What follows is a table of 8 crystals that contain phosphorus. The minimum direct gaps in it were calculated at the LDA (VWN) level with FLEUR. Before these calculations, the structures had been relaxed with a different method, PBEsol. Only the mean atomic mass is not a result of the calculations, since it is just the formula weight divided by the number of atoms.

```
crystal      structure  mean atomic mass (u)  minimum direct gap (eV)
Al2SbP             R3m                    52                      0.3
GaInP2             R3m                    62                      0.5
Al4SbAs2P         Pmm2                    51                      0.7
Ga3AsP2           P3m1                    58                      1.0
AlBP2             P3m1                    25                      1.2
Al2GaAsP2         P3m1                    43                      1.4
Al2InP3          I-4m2                    44                      1.7
AlP        zinc blende                    29                      3.0
```

In this set, AlP has the largest minimum direct gap, 3.0 eV, and Al2SbP the smallest, 0.3 eV. On the whole, minimum direct gap and mean atomic mass move in opposite directions here. Where the minimum direct gap is larger, the mean atomic mass is usually lower. Al2InP3 and AlBP2 go against the trend. The minimum direct gap is larger for Al2InP3 (1.7 eV versus 1.2 eV), but the mean atomic mass of Al2InP3 (44 u) is higher than that of AlBP2 (25 u).